### Density of states near the Fermi level, distance to the site's neighbours and change in volume per atom for a set of point defects in crystals that contain vanadium

For 8 point defects in crystals that contain vanadium, the density of states near the Fermi level, distance to the site's neighbours and change in volume per atom were calculated with r2SCAN, using VASP, and are collected in the table below.

```
crystal	crystal structure	defect	DOS within 0.4 eV of the Fermi level (states/eV per atom)	mean distance to neighbours (Å)	change in volume (%)
V3Pt	Pm-3n	16.7% Hf	1.07	2.8566	6.90
TaVC	P-3m1	Zr-doped, cell of 24 atoms	0.44	2.2321	3.02
HfTi4VN6	P3m1	16.7% O	0.47	2.2199	1.20
TiVSi4	P2_1/m	12.5% Zn	0.32	2.7139	0.63
VCrWN3	P3m1	8.33% C	0.58	2.1019	0.11
V2AlC	P6_3/mmc	12.5% Zn	0.53	2.8032	-0.05
VSn2	Fddd	12.5% Sb	0.61	3.2590	-0.23
VB2	P6/mmm	C-doped, cell of 24 atoms	0.41	1.6714	-0.45
```

In this table, the change in volume per atom and the distance to the site's neighbours show no clear relation to each other. Of the crystals in the table, V3Pt with 16.7% Hf has the largest change in volume per atom (6.90 %) and C-doped VB2 has the smallest change in volume per atom (−0.45 %).